# Computed densities of states near the Fermi level for crystals of space group Fmmm

The following table gives the densities of states near the Fermi level of 8 crystals of space group Fmmm, as calculated with LDA (VWN) in FLEUR. These calculations were performed on structures relaxed in advance with r2SCAN. The mean atomic mass required no calculation of the crystal and was obtained from the formula alone.

| crystal | DOS within 0.2 eV of the Fermi level (states/eV per atom) | mean atomic mass (u) |
|---|---|---|
| MgSnPb | 0.48 | 117 |
| Sc2PCl | 0.76 | 39 |
| CdSnPb | 0.45 | 146 |
| W2MoSi6 | 0.08 | 70 |
| W5Mo2 | 0.55 | 159 |
| VW2Si6 | 0.32 | 65 |
| TaW2Si6 | 0.27 | 80 |
| AgSnPb | 0.40 | 145 |

The values in the table gave no indication that the mean atomic mass depended on the density of states near the Fermi level in a systematic way. Of the crystals in the table, Sc2PCl had the highest density of states near the Fermi level, at 0.76 states/eV per atom, and W2MoSi6 the lowest, at 0.08 states/eV per atom.